**Transverse speed of sound and bulk modulus of crystals that contain iodine**

The table holds calculated transverse speed of sound and bulk modulus. It covers 14 crystals that contain iodine. The calculations used PBEsol in GPAW. A calculated result says nothing about synthesis. Some of these crystals are known only on paper.

```
crystal	structure	transverse speed of sound (km/s)	bulk modulus (GPa)
FePI	Pmn2_1	3.19	103
MgAlSe2I	P2/m	2.05	34
MgScSe2I	P2/m	1.76	31
RbGeI3	cubic perovskite	1.63	22
CuI	zinc blende	1.63	48
CsGeI2Cl	Pmmm	1.59	22
CsSnI3	cubic perovskite	1.36	18
CsGeI3	R3m	1.36	16
RbSnI3	cubic perovskite	1.34	17
RbPbI3	cubic perovskite	1.24	17
Cs2IBr	P4/mmm	1.15	11
Cs2ZrI6	Fm-3m	1.11	11
CsI	rock salt	1.08	10
Cs2PtI6	Fm-3m	1.04	11
```

The bulk modulus is highest for FePI, 103 GPa, and lowest for CsI, 10 GPa. In most cases a higher bulk modulus goes with a higher transverse speed of sound. This is a tendency, not a law. Compare CuI and MgScSe2I. The bulk modulus of CuI is higher: 48 GPa against 31 GPa. But its transverse speed of sound is lower: 1.63 km/s against 1.76 km/s. For the 7 crystals that contain caesium, the bulk modulus averages 14 GPa. The remaining crystals average 39 GPa.